The table below lists the maximum shift of a host atom and defect formation energy of 15 point defects in crystals that contain ruthenium, calculated with MACE-MPA-0 in MACE.

| crystal | crystal structure | defect | max. shift of a host atom (Å) | defect formation energy (eV) |
|---|---|---|---|---|
| Sr2ZrRuO6 | I4/m | O vacancy (6-fold site), cell of 29 atoms | 0.13 | 4.5 |
| Al6CoNiRu4 | Cmmm | Al vacancy (8-fold site), cell of 35 atoms | 0.11 | 3.6 |
| TiRuO4 | P-42_1m | O vacancy (next to 2 Ru and 1 Ti), cell of 23 atoms | 0.31 | 3.5 |
| RhRu11 | Amm2 | Ru vacancy (site 7 of 8), cell of 35 atoms | 0.03 | 2.7 |
| La2FeRuSi2 | P-4m2 | La vacancy, cell of 23 atoms | 0.07 | 2.7 |
| Al2RhRu | P4/mmm | Rh vacancy, cell of 31 atoms | 0.04 | 2.4 |
| Al4CuIrRu2 | Pmmm | Al-on-Ir antisite, cell of 32 atoms | 0.10 | 1.8 |
| NiRuSi2 | P2_1 | Ru vacancy, cell of 31 atoms | 0.23 | 1.8 |
| Al6Co3NiRu2 | Pmmm | Ni-on-Al antisite (next to 6 Al, 4 Co, 2 Ni and 2 Ru), cell of 24 atoms | 0.07 | 1.8 |
| RuP4 | P-1 | Ru vacancy (site 1 of 2), cell of 29 atoms | 0.14 | 1.2 |
| NiRuGe4 | R-3m | Ni vacancy, cell of 23 atoms | 0.07 | 1.2 |
| Ru | fcc | N interstitial, cell of 28 atoms | 0.10 | 0.9 |
| FeRu2Sn | Heusler | Fe-on-Ru antisite, cell of 32 atoms | 0.05 | 0.2 |
| Al2CoRu | P4/mmm | Ru-on-Co antisite, cell of 32 atoms | 0.03 | -0.1 |
| TiRu | CsCl type | O interstitial, cell of 33 atoms | 0.39 | -1.2 |

For this set of crystals, the defect formation energy neither rises nor falls consistently with the maximum shift of a host atom.

Each defect is neutral, and its energy is calculated with the pure elements as the source or sink of atoms.